# Films with (100) faces: surface energy and electron affinity

The following table reports calculated surface energy and electron affinity for 16 films with (100) faces. The calculations were made with PBEsol, and Quantum ESPRESSO 7.5 was used throughout.

```
crystal,crystal structure,film,surface energy (J/m²),electron affinity (eV)
CsTlP2S6(100),Imm2,14.2 Å,0.09,4.0
RbAuS(100),Cmcm,16.5 Å,0.19,2.4
Cd2Hg3Te3Se2(100),Imm2,9.0 Å,0.21,4.4
VSbTe4(100),Pmn2_1,3.6 Å,0.27,4.4
ZnCl2(100),Pna2_1,12.8 Å,0.30,3.9
Ba2PbAs2(100),Cmc2_1,4.5 Å,0.40,1.4
CsRbO2(100),Imm2,6.3 Å,0.42,1.3
TiO2(100),rutile,4.6 Å,0.76,4.7
Ga3AsP2(100),Cmc2_1,17.5 Å,0.77,3.9
In2PN(100),Pmn2_1,7.6 Å,0.78,4.4
Al2In3P5(100),I-4m2,6.1 Å,0.85,4.9
Sc3InN4(100),I4/mmm,11.3 Å,1.16,2.8
YTaO4(100),P2_1,10.2 Å,1.22,3.8
GeO2(100),Pbcn,4.3 Å,1.39,6.1
YSc4N5(100),I4/m,14.4 Å,1.70,3.3
Sc3AlIn2N6(100),C2/m,9.5 Å,2.04,3.6
```

- The surface energy ranges from 0.09 J/m² for CsTlP2S6(100) to 2.04 J/m² for Sc3AlIn2N6(100).
- The values of the electron affinity and those of the surface energy vary independently of one another, as far as this table shows.
- The mean surface energy is 1.63 J/m² for the 3 crystals that contain scandium, as against 0.59 J/m² for the rest of the table.